**Effective hole mass and bulk modulus for a set of crystals that contain selenium**

This table holds the effective hole mass and bulk modulus of 9 crystals that contain selenium. All values were computed in the unnamed plane-wave code at the rVV10 level.

```
crystal,hole mass (mₑ),bulk modulus (GPa)
PH2SeC8F3 (P-1),2.3,16.3
Se2C (Pa-3),1.1,9.7
Ga2Se5 (C2/m),0.8,24.2
Ga2SeS4 (C2/m),0.7,23.7
Ge2SeS (P1),0.5,29.1
Ge4SeS3 (R3m),0.4,39.9
ZrTiSe2S4 (Pm),0.4,41.6
Ge4Se3S (R3m),0.2,38.4
Ga4Se3S (Cm),0.2,31.8
```

The bulk modulus ranges from 9.7 GPa for Se2C up to 41.6 GPa for ZrTiSe2S4. Sorting by bulk modulus roughly sorts by effective hole mass as well, but in the opposite direction. This does not hold for Ge4SeS3 against Ga4Se3S. With 39.9 GPa its bulk modulus is higher than the 31.8 GPa of Ga4Se3S, but its effective hole mass is larger: 0.4 mₑ compared with 0.2 mₑ.